Sheets that contain sulfur: calculated band gap and electron affinity

Here I report calculated band gap and electron affinity for 13 sheets that contain sulfur. All values come from MS2 calculations carried out in GPAW. The geometries come from an earlier relaxation with PBE+D3(BJ), not from the method used for the properties.

| crystal | form | band gap (eV) | electron affinity (eV) |
|---|---|---|---|
| Sb2S3 | 2 layers | 0.561 | 5.1 |
| HfSeS | 4 layers | 0.624 | 5.3 |
| HfS2 | 5 layers | 1.194 | 5.3 |
| GaInSeS | 3 layers | 1.277 | 4.6 |
| MoS2 | turned 180°, S over S | 1.557 | 4.3 |
| PtS2 | turned 180°, S over S | 1.647 | 4.6 |
| InS | parallel, S over In | 1.709 | 4.6 |
| GaSBr | single layer | 1.792 | 4.8 |
| WMoS4 | single layer | 1.811 | 4.2 |
| SnS2 | turned 180°, S over Sn | 1.841 | 5.2 |
| Al2SeS | 3 layers | 1.867 | 4.1 |
| WS2 | single layer | 1.972 | 3.9 |
| GaS | parallel, S over Ga | 2.285 | 3.9 |

Crystals with a larger electron affinity tend to have a smaller band gap. An exception is found for SnS2 and MoS2: the electron affinity of SnS2 is larger (5.2 eV against 4.3 eV), yet its band gap is larger (1.841 eV against 1.557 eV).